The table lists the surface energy, mean nearest-neighbour distance, maximum atomic spin moment and work function of 12 films that contain cobalt, calculated with PBEsol in VASP.

| crystal | crystal structure | film | surface energy (J/m²) | mean nearest-neighbour distance (Å) | max. spin moment of an atom (μB) | work function (eV) |
|---|---|---|---|---|---|---|
| Fe2CoO3(001) | I4/mmm | 6.3 Å | 0.7 | 2.06 | 3.6 | 3.78 |
| SrCo2As2(101) | I4/mmm | 3.7 Å | 1.1 | 2.41 | 0.8 | 4.44 |
| CoSn(10-10) | P6/mmm | 10.5 Å | 1.7 | 2.54 | 0.8 | 4.38 |
| CoCu2(100) | I4/mmm | 6.1 Å | 2.1 | 2.39 | 1.7 | 4.58 |
| Co2Pd(100) | Immm | 3.9 Å | 2.4 | 2.38 | 2.0 | 4.59 |
| CoNiCu(100) | Imm2 | 4.9 Å | 2.5 | 2.35 | 1.9 | 4.54 |
| Fe3CoNiPt(110) | P4mm | 3.7 Å | 2.5 | 2.40 | 2.9 | 4.92 |
| FeCo3(110) | Pmmm | 4.0 Å | 2.5 | 2.37 | 2.7 | 5.03 |
| CoNi6(100) | C2/m | 14.9 Å | 2.6 | 2.41 | 1.7 | 4.81 |
| Co2Ru(0001) | CdI2 type | 18.3 Å | 2.7 | 2.47 | 1.5 | 5.05 |
| AlCoRu(100) | I4mm | 4.3 Å | 2.9 | 2.44 | 1.4 | 4.30 |
| Co6Pd(100) | C2/m | 11.7 Å | 2.9 | 2.38 | 2.0 | 4.44 |

Splitting the table into the 3 crystals that contain iron and the rest gives a mean maximum atomic spin moment of 3.1 μB for the first group and 1.5 μB for the second. The mean nearest-neighbour distance broadly decreases as the maximum atomic spin moment increases across the table. One departure from this trend concerns Fe3CoNiPt(110) and CoNiCu(100). Although the maximum atomic spin moment of Fe3CoNiPt(110) is larger (2.9 μB versus 1.9 μB), its mean nearest-neighbour distance is larger (2.40 Å versus 2.35 Å).